### Mean nearest-neighbour distance and shear modulus for a set of crystals that contain silicon

The following 9 crystals that contain silicon are listed with their mean nearest-neighbour distance and shear modulus, as calculated with PBE in the unnamed program.

| crystal | mean nearest-neighbour distance (Å) | shear modulus (GPa) |
|---|---|---|
| SiGe3Sn2N8 (R-3m) | 1.9855 | 125.42 |
| Si6Ge2SnC3 (Cm) | 2.0665 | 72.27 |
| Si14Ge4SnC (P1) | 2.2687 | 60.19 |
| Si5Ge (P3m1) | 2.3748 | 60.29 |
| Si3Ge (P-4m2) | 2.3865 | 59.13 |
| SiGe (R-3m) | 2.4159 | 54.98 |
| Mg4SiSn3P8 (P3m1) | 2.4187 | 21.70 |
| Si3Sn5 (P-43m) | 2.6747 | 31.00 |
| HfTiSiGe (Pmma) | 2.6987 | 36.14 |

There is a tendency for the mean nearest-neighbour distance to be smaller where the shear modulus is higher. HfTiSiGe and Mg4SiSn3P8 go against this tendency. The shear modulus of HfTiSiGe is higher (36.14 GPa against 21.70 GPa), while its mean nearest-neighbour distance is larger: 2.6987 Å against 2.4187 Å. Of the crystals in the table, HfTiSiGe has the largest mean nearest-neighbour distance at 2.6987 Å, and SiGe3Sn2N8 has the smallest, at 1.9855 Å.